### Computed lattice parameter c and lattice parameter b, crystals of space group Pmn2_1 that contain germanium

For 13 crystals of space group Pmn2_1 that contain germanium, the table shows lattice parameter c and lattice parameter b. These are results of r2SCAN calculations run in GPAW 26.7.0. The column of mean atomic mass needs no calculation, only the formula.

```
crystal    c (Å)  b (Å)  mean atomic mass (u)
Si3Ge      6.704  6.404                    39
Li2CdGeS4  6.413  6.875                    41
TiNiSiGe   5.046  5.635                    52
CdCu2GeS4  6.303  6.549                    55
TiPdSiGe   5.142  5.978                    64
CoNiGe2    5.910  5.211                    66
CdAg2GeS4  6.663  7.107                    66
NiRuGe2    6.363  5.588                    76
Pd2SiGe    6.218  5.751                    78
TiPtSiGe   5.256  6.019                    86
HfNiGe2    5.454  6.076                    96
Pd2GeSn    6.372  6.152                   101
NiPtGe     7.212  6.553                   109
```

A larger lattice parameter c tends to go with a larger lattice parameter b, though not in every case. One exception: NiRuGe2 has a larger lattice parameter c than TiPtSiGe, 6.363 Å against 5.256 Å, but a smaller lattice parameter b, 5.588 Å against 6.019 Å.

A further exception is CoNiGe2 against TiPdSiGe. Its lattice parameter c is larger, 5.910 Å to 5.142 Å, but its lattice parameter b, 5.211 Å, is smaller than the 5.978 Å of TiPdSiGe. At the top of the range in lattice parameter c stands NiPtGe, with 7.212 Å. At the bottom stands TiNiSiGe, with 5.046 Å. Mean lattice parameter c: 5.148 Å for the 3 crystals that contain titanium, 6.361 Å for the rest. TiNiSiGe 5.046 Å, TiPdSiGe 5.142 Å, TiPtSiGe 5.256 Å: with one element going down the group, the lattice parameter c increases each time.